We begin with a table of 9 crystals that contain lithium, giving the formation energy, density and band gap of each as calculated with PBE in the program VASP.

```
crystal,formation energy (eV/atom),density (g/cm³),band gap (eV)
LiMg2 (P6_3/mmc),-0.036,1.42,0.00
LiFe3Co3SiGe3 (R3m),-0.245,7.30,0.00
Li3CuF6 (P2_1/c),-2.331,3.28,1.15
Rb2LiAu3 (P-3m1),-0.346,6.31,0.30
LiPC2O6 (R32),-1.243,2.56,2.75
Li2SiO3 (Cmc2_1),-2.559,2.46,5.16
LiNiP (Pnma),-0.686,4.27,0.00
LiScC2 (P4/nmm),-0.351,2.90,0.00
Na3LiBrCl3 (Imm2),-1.732,1.87,4.43
```

- At one end of the range of formation energies stands LiMg2, with -0.036 eV/atom. At the other end is Li2SiO3, with -2.559 eV/atom.
- The band gap and the formation energy broadly move in opposite directions: the crystals with a larger band gap are, for the most part, those with a lower formation energy.
- Compare Rb2LiAu3 with LiNiP. The band gap of Rb2LiAu3 is larger (0.30 eV against 0.00 eV), while its formation energy is higher (-0.346 eV/atom against -0.686 eV/atom).